### The density, mean nearest-neighbour distance and formation energy of crystals that contain silicon

For 16 crystals that contain silicon, the table gives the density, mean nearest-neighbour distance and formation energy. These are calculated values, obtained with revPBE in Quantum ESPRESSO. The column with the mean atomic mass needs no calculation, since it follows from the formula.

```
crystal          mean atomic mass (u)  density (g/cm³)  mean nearest-neighbour distance (Å)  formation energy (eV/atom)
Hf6SiSnB (P-6)                 136.50             11.7                               2.6892                      -0.472
W3SiC4 (P-43m)                  78.46             10.4                               1.9481                       0.439
Zr6SiSnB (P-6)                  78.33              6.5                               2.7269                      -0.534
SiGe3 (P-4m2)                   61.49              4.4                               2.4596                       0.019
Cr6SiSnB (P-6)                  52.18              6.9                               2.3114                       0.043
Ti6SiSnB (P-6)                  49.42              5.1                               2.5311                      -0.510
Sc6SiSnB (P-6)                  47.48              3.8                               2.7166                      -0.432
NbSiC (P4/nmm)                  44.33              6.1                               1.9707                      -0.089
CoSi (P2_13)                    43.51              6.6                               2.3213                      -0.543
WSi3C4 (P-43m)                  39.52              5.7                               1.9419                       0.243
SiGeO4 (I-4)                    27.45              2.8                               1.6595                      -2.098
MgSiN2 (R-3m)                   20.10              3.8                               2.0046                      -0.737
MgSiN2 (I-42d)                  20.10              3.1                               1.8553                      -1.014
MgSiN2 (Pna2_1)                 20.10              3.0                               1.8412                      -1.043
SiO2 (P6_222)                   20.03              2.4                               1.6266                      -2.682
SiO2 (P4_12_12)                 20.03              2.1                               1.6267                      -2.698
```

The mean nearest-neighbour distance is largest for Zr6SiSnB, with 2.7269 Å, and smallest for SiO2 (P6_222), with 1.6266 Å. Crystals with a higher mean atomic mass mostly have a larger mean nearest-neighbour distance as well, though the trend is not strict. Compare W3SiC4 and Sc6SiSnB. The mean atomic mass is higher for W3SiC4 (78.46 u against 47.48 u), but the mean nearest-neighbour distance of W3SiC4 is smaller (1.9481 Å against 2.7166 Å), contrary to the trend. In the series Ti6SiSnB 2.5311 Å, Zr6SiSnB 2.7269 Å, Hf6SiSnB 2.6892 Å, with one element changing down its group, the mean nearest-neighbour distance does not follow a single direction.